In the table that follows, 12 crystals of space group P4/nmm are listed together with their density of states near the Fermi level and volume per atom. These values were not measured but calculated, with PBE in CP2K. No calculation was needed for the mean atomic mass, which was obtained from the formula of each crystal.

\begin{tabular}{lrrr}
\hline
crystal & mean atomic mass (u) & DOS within 0.2 eV of the Fermi level (states/eV per atom) & volume per atom (Å³) \\
\hline
LaRuSi & 89.36 & 0.710 & 21.84 \\
P2Te2O & 66.63 & 0.301 & 21.21 \\
LaIr2As2 & 134.64 & 0.561 & 19.13 \\
LaFeAsO & 71.42 & 0.509 & 17.58 \\
TaPtGe & 149.55 & 0.660 & 17.44 \\
LaFePO & 60.43 & 0.443 & 16.58 \\
CuAuP & 97.16 & 0.387 & 16.44 \\
NbSiAs & 65.30 & 0.201 & 16.39 \\
CaNiGeH & 43.10 & 0.369 & 15.57 \\
TiCu & 55.71 & 0.613 & 14.58 \\
LiFeP & 31.25 & 0.520 & 13.37 \\
LuNiBC & 64.12 & 0.197 & 11.54 \\
\hline
\end{tabular}

- In most cases, a crystal with a larger volume per atom than another also had a higher mean atomic mass.
- This did not hold for LaRuSi and TaPtGe. The volume per atom of LaRuSi was larger (21.84 Å³ against 17.44 Å³), while its mean atomic mass was lower (89.36 u against 149.55 u).
- The mean volume per atom was 18.78 Å³ for the 4 crystals that contain lanthanum and 15.82 Å³ for the others.

The volumes from PBE were expected to be slightly larger than measured, and the densities correspondingly slightly smaller. Whether every one of these crystals could be made was not settled by such calculations. Some were known only on paper.